This table contains 12 films with (010) faces together with their density of states near the Fermi level and work function, each calculated with PBE as implemented in CP2K. Prior to these calculations, the crystal structures were relaxed with PBEsol.

```
crystal,crystal structure,film,DOS within 0.2 eV of the Fermi level (states/eV per atom),work function (eV)
RhWS2O2(010),Cmmm,4.0 Å,1.5,5.9
MoP2(010),Cmc2_1,5.6 Å,0.6,5.0
TiW4(010),Fmmm,4.5 Å,1.5,4.6
Ta2NbMo3(010),–,"14 Å, Nb at the surface",0.7,4.6
PdSi(010),Pnma,3.5 Å,0.5,4.5
Nb2GeS(010),Imm2,6.9 Å,0.5,4.5
CuAuSn2(010),Imm2,10.5 Å,0.5,4.5
TaNbC2(010),R-3m,9.4 Å,0.4,4.0
Ta2VC3(010),Immm,6.5 Å,0.5,3.8
Zr2HfAl3Ni3(010),Amm2,5.9 Å,1.0,3.6
HfTaNbC3(010),Imm2,4.5 Å,0.4,3.4
Zr2Ti2NbN5(010),Immm,6.6 Å,0.4,2.6
```

With 5.9 eV, the work function of RhWS2O2(010) is the largest in the set. With 2.6 eV, that of Zr2Ti2NbN5(010) is the smallest. Crystals with a larger work function tend to have a higher density of states near the Fermi level, although not without exception. One deviation concerns PdSi(010) and Zr2HfAl3Ni3(010): with 4.5 eV against 3.6 eV, PdSi(010) has the larger work function, yet its density of states near the Fermi level, 0.5 states/eV per atom, is lower than the 1.0 states/eV per atom of Zr2HfAl3Ni3(010).